### Computed mean nearest-neighbour distance, formation energy, density and band gap for a set of crystals that contain oxygen

A table of 7 crystals that contain oxygen is given below, with the mean nearest-neighbour distance, formation energy, density and band gap of each. These quantities were computed with PBE, and VASP 6.6.1 was used for the calculations.

| crystal | mean nearest-neighbour distance (Å) | formation energy (eV/atom) | density (g/cm³) | band gap (eV) |
|---|---|---|---|---|
| Sc3GaO6 (Cm) | 2.0094 | -3.0325 | 4.20 | 3.6 |
| Zr2NbO6 (I4/mmm) | 2.1997 | -3.0212 | 6.23 | 0.0 |
| Ba2AlSbO6 (P4/mmm) | 2.1571 | -2.3681 | 6.46 | 0.0 |
| Hf2Ag2O5 (P4/mmm) | 2.1763 | -2.1357 | 8.21 | 0.0 |
| Sc2ZnPbO6 (P-6m2) | 2.0716 | -2.1014 | 5.85 | 0.0 |
| Ba2CaPbO (P4/mmm) | 2.8518 | -1.3626 | 5.80 | 0.0 |
| TiTeH2O6 (R-3) | 1.5562 | -1.3267 | 5.23 | 1.8 |

The density ranges from 4.20 g/cm³ for Sc3GaO6 to 8.21 g/cm³ for Hf2Ag2O5. It can be seen that density and band gap mostly run in opposite directions: the crystals with a higher density usually have a smaller band gap.